Computed static permittivity, longitudinal speed of sound and refractive index of crystals of space group R3m that contain sulfur

This page collects the static permittivity, longitudinal speed of sound and refractive index of 16 crystals of space group R3m that contain sulfur, as calculated with PBEsol in VASP.

```
crystal     static relative permittivity  longitudinal speed of sound (km/s)  long-wavelength refractive index
Li3TaSe3S                            4.2                                 2.3                             1.839
NbAg3Te3S                            8.0                                 2.8                             2.748
NbAg3TeS3                            6.4                                 3.1                             2.459
TaCu3SeS3                            6.9                                 3.8                             2.584
VCu3Se3S                             8.9                                 3.8                             2.912
NbCu3SeS3                            7.3                                 4.2                             2.649
VCu3SeS3                             8.2                                 4.3                             2.798
BeCd3SeS3                            9.8                                 4.5                             2.541
ScCdPS                              11.8                                 4.6                             2.714
BeCdSeS                              9.2                                 4.7                             2.515
Zn3CdSeS3                            9.7                                 4.8                             2.550
Be3CdSe3S                            9.0                                 5.2                             2.519
Mg2SeS                               7.0                                 5.2                             2.107
Mg2Zn3SeS4                           8.4                                 5.3                             2.339
AlCdPS                              10.1                                 5.5                             2.688
ZnAlPS                               9.9                                 6.4                             2.672
```

Of all the entries, ZnAlPS comes out with the highest longitudinal speed of sound (6.4 km/s) and Li3TaSe3S with the lowest longitudinal speed of sound (2.3 km/s). There is a general tendency here: where the longitudinal speed of sound is higher, the static permittivity is usually higher as well. This does not hold for Mg2SeS and VCu3Se3S. The longitudinal speed of sound of Mg2SeS is higher (5.2 km/s against 3.8 km/s), but its static permittivity of 7.0 is lower than the 8.9 of VCu3Se3S. The series VCu3SeS3 4.3 km/s, NbCu3SeS3 4.2 km/s, TaCu3SeS3 3.8 km/s changes a single element down a group, and the longitudinal speed of sound falls with each step.